Calculated distance to the site's neighbours and change in volume per atom are given for 15 mercury-doped crystals that contain arsenic, using r2SCAN as implemented in the unnamed plane-wave code.

| crystal | crystal structure | defect | mean distance to neighbours (Å) | change in volume (%) |
|---|---|---|---|---|
| EuAl2GaAs | P3m1 | Hg-doped, cell of 30 atoms | 2.95 | 1.41 |
| In3CuAs2Te2 | P-4m2 | Hg-doped, cell of 32 atoms | 2.83 | 2.85 |
| Ga3AlAs4 | Pm-3m | Hg-doped, cell of 32 atoms | 2.80 | 1.65 |
| AlAs | rock salt | Hg-doped, cell of 32 atoms | 2.76 | 1.73 |
| GaIn2SbAs2 | P3m1 | Hg-doped, cell of 36 atoms | 2.73 | 0.55 |
| Cu6PtAs | Fm-3m | Hg-doped, cell of 32 atoms | 2.67 | 1.41 |
| Al8SbAs7 | C2 | Hg-doped, cell of 32 atoms | 2.65 | 1.10 |
| InAs | zinc blende | Hg-doped, cell of 32 atoms | 2.64 | -0.14 |
| Cd2Si2As3P | C2 | Hg-doped, cell of 32 atoms | 2.63 | 0.03 |
| AlGa2InAs4 | R3m | Hg-doped, cell of 48 atoms | 2.62 | 0.75 |
| AlGa3In2As6 | P3m1 | Hg-doped, cell of 48 atoms | 2.62 | 0.71 |
| Al2In3As5 | R3m | Hg-doped, cell of 40 atoms | 2.61 | -0.20 |
| In5As3P2 | Imm2 | Hg-doped, cell of 30 atoms | 2.61 | -0.19 |
| Al7As5P2 | R3m | Hg-doped, cell of 56 atoms | 2.61 | 0.67 |
| Al4Ga2As3P3 | P3m1 | Hg-doped, cell of 48 atoms | 2.53 | 0.78 |

With 2.85 %, the change in volume per atom of Hg-doped In3CuAs2Te2 is the largest in the set. At the other end, Hg-doped Al2In3As5 has -0.20 %. A larger distance to the site's neighbours mostly goes with a larger change in volume per atom, though not in every case. For Hg-doped InAs and Hg-doped Al4Ga2As3P3, the trend is reversed: 2.64 Å against 2.53 Å in distance to the site's neighbours, but -0.14 % against 0.78 % in change in volume per atom, so the change in volume per atom of Hg-doped InAs is smaller. Hg-doped GaIn2SbAs2 and Hg-doped AlGa2InAs4 also deviate from this trend. Although Hg-doped GaIn2SbAs2 has the larger distance to the site's neighbours (2.73 Å against 2.62 Å for Hg-doped AlGa2InAs4), its change in volume per atom is smaller, at 0.55 % compared with 0.75 %.